**Results for crystals of three elements, maximum zone-centre phonon frequency without LO shift and Debye temperature**

The table lists 12 crystals of three elements. For each, the maximum zone-centre phonon frequency without LO shift and Debye temperature come from PET-MAD-S 1.6 calculations run in UPET.

| crystal | structure | max. phonon at Γ, no LO shift (cm⁻¹) | elastic Debye temperature (K) |
|---|---|---|---|
| NbVN2 | Pmm2 | 642.5 | 849.59 |
| ScHfN2 | R-3m | 575.6 | 619.38 |
| YInN2 | P4/nmm | 604.9 | 532.60 |
| BiSbO4 | Cmmm | 695.8 | 372.76 |
| Y3CuN | Pm-3m | 402.6 | 368.56 |
| HfMoAs4 | Cm | 258.2 | 344.00 |
| Al3SbAs2 | I-4m2 | 368.6 | 339.05 |
| Zn2TeSe | R-3m | 165.9 | 272.03 |
| HfZnF6 | R-3 | 635.2 | 265.97 |
| KSn2As2 | R-3m | 203.1 | 207.25 |
| BaMo3Te3 | P6_3/m | 236.2 | 204.99 |
| GeSn6Pb9 | R3m | 175.4 | 138.86 |

On the whole, the Debye temperature is higher where the maximum zone-centre phonon frequency without LO shift is higher. HfZnF6 and Y3CuN go against this. The maximum zone-centre phonon frequency without LO shift of HfZnF6 is higher (635.2 cm⁻¹ against 402.6 cm⁻¹), but its Debye temperature is lower (265.97 K against 368.56 K). The same kind of exception occurs for BaMo3Te3 and Zn2TeSe. Although BaMo3Te3 has the higher maximum zone-centre phonon frequency without LO shift of the two (236.2 cm⁻¹ against 165.9 cm⁻¹), its Debye temperature is lower: 204.99 K against 272.03 K. The maximum zone-centre phonon frequency without LO shift ranges from 165.9 cm⁻¹ for Zn2TeSe to 695.8 cm⁻¹ for BiSbO4. NbVN2 and HfZnF6 show that a similar maximum zone-centre phonon frequency without LO shift need not mean a similar Debye temperature: 642.5 cm⁻¹ and 635.2 cm⁻¹, but 849.59 K and 265.97 K.